**Results for crystals of two elements: density of states near the Fermi level and degree of spin polarisation near the Fermi level**

The table lists the density of states near the Fermi level and degree of spin polarisation near the Fermi level of 10 crystals of two elements, calculated with revTPSS in VASP. The crystal structures were relaxed beforehand with PBEsol. The mean atomic mass is not a computed result. It follows from the chemical formula.

```
crystal	structure	DOS within 0.2 eV of the Fermi level (states/eV per atom)	mean atomic mass (u)	degree of spin polarisation (%)
CoRu3	Imm2	0.99	91	1.8
FeCo3	Cmmm	0.88	58	65.2
CoPt	R-3m	0.96	127	62.4
FePt	CsCl type	1.21	125	77.7
Ni3Pd	Cmmm	1.44	71	77.7
NiPd	R-3m	1.30	83	73.4
FePd3	R-3m	0.90	94	33.9
Fe3Ge	P6_3/mmc	0.55	60	23.1
Fe3Sn	P6_3/mmc	0.59	72	5.2
FeNi	R-3m	0.83	57	59.6
```

A higher degree of spin polarisation near the Fermi level generally goes with a higher density of states near the Fermi level. Compare FeNi and CoRu3. The degree of spin polarisation near the Fermi level is higher for FeNi (59.6 %) than for CoRu3 (1.8 %), while the density of states near the Fermi level is lower for FeNi (0.83 states/eV per atom) than for CoRu3 (0.99 states/eV per atom).